Calculated lattice parameter a and band gap of 8 crystals of space group Ima2 that contain arsenic are given below. Method: PBE. Program: VASP.

| crystal | a (Å) | band gap (eV) |
|---|---|---|
| K2NaAlAsP | 6.4169 | 1.2 |
| CsNaGeAs2 | 6.6332 | 0.8 |
| KNaGeAs2 | 6.6502 | 0.7 |
| Ba2ZnBiAs | 6.9296 | 0.4 |
| Al2GaInAsP3 | 8.0356 | 1.2 |
| GaAlAs2 | 8.1177 | 0.8 |
| GaIn3AsP3 | 8.3372 | 0.3 |
| Ga2SbAs | 8.4686 | 0.0 |

The table shows a tendency toward a smaller lattice parameter a in crystals with a larger band gap. Against the tendency: band gap 1.2 eV for Al2GaInAsP3 and 0.8 eV for CsNaGeAs2, lattice parameter an 8.0356 Å and 6.6332 Å. The lattice parameter a of Al2GaInAsP3 is thus larger despite its larger band gap. Of the crystals listed, Ga2SbAs has the largest lattice parameter a and K2NaAlAsP the smallest.